Below we give the formation energy and Fermi velocity for 9 crystals of three elements, as calculated with LDA in ABINIT 10.8.3.

| crystal | structure | formation energy (eV/atom) | mean Fermi velocity (×10⁵ m/s) |
|---|---|---|---|
| HfNbC2 | P4/mmm | -0.87 | 7.13 |
| Al2NiRh | Heusler | -0.86 | 5.14 |
| TiNbC2 | P4/mmm | -0.83 | 6.47 |
| Li2AuGe | F-43m | -0.55 | 9.91 |
| VGaFe2 | Heusler | -0.41 | 2.38 |
| YInCu2 | Heusler | -0.36 | 6.87 |
| VRuSi | half-Heusler | -0.25 | 2.35 |
| NiCuSb2 | P-3m1 | -0.17 | 7.45 |
| NbWMo2 | Heusler | -0.11 | 6.93 |

The table spans formation energy values between -0.87 eV/atom, for HfNbC2, and -0.11 eV/atom, for NbWMo2. The Fermi velocity and the formation energy show no clear relation in this table.